This table summarizes ionisation energy and work function of 10 single layers, as computed at the PBE level with VASP.

```
crystal    ionisation energy (eV)  work function (eV)
W2Se3S                      5.204                 5.1
Re2WS6                      4.667                 4.0
HfSnSe2S2                   6.269                 6.2
WSeS                        5.339                 5.2
MoTeSe                      5.019                 4.7
VSe2                        5.549                 5.0
ZrTiSe4                     5.428                 5.3
Ti2SeS3                     6.311                 5.6
ZrTiSe2S2                   5.514                 5.6
Nb2WMoS8                    5.844                 6.0
```

With 6.2 eV, the work function of HfSnSe2S2 is the largest in the set. At the other end, Re2WS6 has 4.0 eV. A larger work function mostly goes with a higher ionisation energy, though not in every case. An exception is WSeS, whose work function of 5.2 eV exceeds that of VSe2 (5.0 eV), yet whose ionisation energy (5.339 eV) is lower than that of VSe2 (5.549 eV).